This entry gives density of states near the Fermi level and work function for 18 films with (11-20) faces. The values come from LDA calculations in VASP 6.6.1. Before these calculations, all structures had been relaxed with PBE.

```
crystal          crystal structure                     film  DOS within 0.2 eV of the Fermi level (states/eV per atom)  work function (eV)
CoPtSi4(11-20)                R-3m                    5.8 Å                                                       0.49                5.12
CoAuSi4(11-20)                R-3m                    5.9 Å                                                       0.45                5.05
NiPdTeSe(11-20)               P3m1                    5.9 Å                                                       0.59                5.05
MoSiC2(11-20)               P6_3mc                    4.7 Å                                                       0.33                4.98
CoSi2(11-20)             CdI2 type                    4.2 Å                                                       1.02                4.88
WN(11-20)                  WC type                    7.2 Å                                                       0.63                4.85
MoP(11-20)                 WC type                    8.1 Å                                                       0.95                4.83
Mo5P2C3(11-20)                   –    7 Å, P at the surface                                                       0.58                4.77
AlCu(11-20)                   R-3m                    8.3 Å                                                       0.44                4.68
TaN(11-20)                       –  10 Å, Ta at the surface                                                       0.45                4.66
TaP(11-20)                 WC type                   11.6 Å                                                       0.49                4.47
TiSiN2(11-20)                 R-3m                    6.9 Å                                                       0.39                4.39
NbP(11-20)                 WC type                    8.3 Å                                                       0.56                4.34
ZrTiN2(11-20)                P-6m2                    6.2 Å                                                       0.57                3.75
HfWN2(11-20)                 P-6m2                    7.3 Å                                                       0.29                3.44
Ti2O(11-20)              CdI2 type                    6.0 Å                                                       1.08                3.41
BaSi2(11-20)             CdI2 type                   10.2 Å                                                       0.33                3.28
Y2C(11-20)                    R-3m                    9.0 Å                                                       1.01                2.95
```

The largest work function is that of CoPtSi4(11-20), at 5.12 eV. The smallest work function is that of Y2C(11-20), at 2.95 eV. The density of states near the Fermi level does not follow the work function in any clear way in these data. Compare WN(11-20) with MoP(11-20). Work function: 4.85 eV and 4.83 eV, nearly the same. Density of states near the Fermi level: 0.63 states/eV per atom and 0.95 states/eV per atom, clearly different.